We look at 11 crystals of two elements. Their volume per atom and shear modulus were calculated with EAM. The code was LAMMPS. The mean atomic mass is not a calculated result. It follows from the formula.

```
crystal,structure,mean atomic mass (u),volume per atom (Å³),shear modulus (GPa)
Ni3Au5,P4mm,145,14.789,31
Ag5Pt3,Pm,141,15.962,41
CoPt,Imm2,127,12.905,67
Co3Pt2,P-3m1,113,12.903,63
NiAg7,Cmmm,102,16.477,36
CoAg,Cmmm,83,14.297,43
Co3Pd,Imm2,71,12.184,56
CoCu3,P6_3/mmc,62,11.754,53
CoCu,P4/nmm,61,11.515,57
CoCu,P4/mmm,61,11.427,62
Al7Ag,Fm-3m,37,16.649,27
```

The shear modulus ranges from 27 GPa for Al7Ag to 67 GPa for CoPt. Crystals with a higher shear modulus mostly have a smaller volume per atom. CoPt and CoCu3 are one exception. The shear modulus of CoPt is higher (67 GPa against 53 GPa). But its volume per atom is larger (12.905 Å³ against 11.754 Å³). For the 7 crystals that contain cobalt, the mean shear modulus comes to 57 GPa. For all other crystals, it comes to 34 GPa.